## Screening of crystals of space group C2/m that contain carbon: density and mean nearest-neighbour distance

Calculations with r2SCAN in the unnamed code provided the density and mean nearest-neighbour distance of 16 crystals of space group C2/m that contain carbon, which are presented in the following table. Unlike the other columns, the mean atomic mass is not a result of the calculations but is obtained from the formula of each crystal. Calculations of this type leave open whether all of these crystals can be made. Several of them exist only on paper.

```
crystal    mean atomic mass (u)  density (g/cm³)  mean nearest-neighbour distance (Å)
Si5C                      25.41             2.47                                 2.11
Si7C                      26.08             2.50                                 2.14
Na2CO3                    17.66             2.61                                 1.66
Si2C                      22.73             3.23                                 1.91
Sc6C5N                    28.65             3.79                                 2.28
SiGeC                     37.58             4.36                                 1.85
Zn2CdC3N6                 30.27             4.41                                 1.48
ZnCd2C3N6                 34.19             4.62                                 1.50
Ti6C5N                    30.11             4.99                                 2.15
Ti3CN2                    30.60             5.25                                 2.12
LaCN                      54.98             5.31                                 1.75
Ge3SnC4                   48.08             5.97                                 1.80
V2GeC                     46.63             6.44                                 2.16
LuCN                      67.00             8.49                                 1.68
HfTiMo2C4                 58.29             8.99                                 2.15
Hf2V2CN3                  64.11            10.21                                 2.08
```

Crystals with a higher density tend to have a higher mean atomic mass as well, although the trend is not without exceptions. One departure from the trend concerns Ti6C5N and SiGeC. With 4.99 g/cm³ against 4.36 g/cm³, Ti6C5N has the higher density, but its mean atomic mass (30.11 u) is lower than that of SiGeC (37.58 u).

The atoms of SiGeC take up more room than those of Ti6C5N, at 14.3 Å³ against 10.0 Å³ per atom. This is why SiGeC has the lower density although its atoms are heavier. Another departure is seen for Na2CO3 relative to Si5C, where a higher density of 2.61 g/cm³, against 2.47 g/cm³, is accompanied by a mean atomic mass that is lower (17.66 u as opposed to 25.41 u for Si5C). The heavier atoms of Si5C are offset by the volume they occupy, 17.1 Å³ per atom against 11.2 Å³ for Na2CO3. For this reason Si5C is the less dense crystal. Hf2V2CN3 shows the highest density in the set, 10.21 g/cm³, while the lowest density, 2.47 g/cm³, is found for Si5C. With density values of 5.25 g/cm³ and 5.31 g/cm³, Ti3CN2 and LaCN are almost indistinguishable in this respect, whereas their mean atomic mass values, 30.60 u and 54.98 u, are clearly distinct. Crystals that contain silicon, 4 in number, show a mean density of 3.14 g/cm³, while the others show 5.92 g/cm³.